In this section we look at 10 crystals that contain tungsten, whose Debye temperature, basal-plane Drude plasma energy and basal-plane product of resistivity and mean free path were calculated with PBE in VASP and are given in the table below.

```
crystal    structure  elastic Debye temperature (K)  basal-plane Drude plasma energy (eV)  basal-plane product of resistivity and mean free path (×10⁻¹⁶ Ω m²)
WSi2          I4/mmm                            605                                   2.6                                                                 54.4
WMoSi2Ge2       P4mm                            555                                   2.3                                                                 55.1
AlWN2           P3m1                            510                                   3.1                                                                 16.3
WSiGe           I4mm                            508                                   2.5                                                                 49.8
WN           WC type                            493                                   8.1                                                                  5.4
ZrWN            P3m1                            441                                   4.7                                                                 13.9
ZrWC            P3m1                            374                                   1.5                                                                 45.3
TaW2          I4/mmm                            334                                   6.7                                                                  9.6
TiW2          I4/mmm                            269                                   6.8                                                                  5.6
ZrWSi           P3m1                            252                                   4.2                                                                 12.7
```

The Debye temperature ranges from 252 K for ZrWSi up to 605 K for WSi2. On the whole, crystals with a higher Debye temperature also tend to have a larger basal-plane product of resistivity and mean free path, although the trend is not without exceptions. The tendency does not hold for WN and ZrWSi. With a higher Debye temperature (493 K against 252 K), WN still has a smaller basal-plane product of resistivity and mean free path (5.4 ×10⁻¹⁶ Ω m² against 12.7 ×10⁻¹⁶ Ω m²).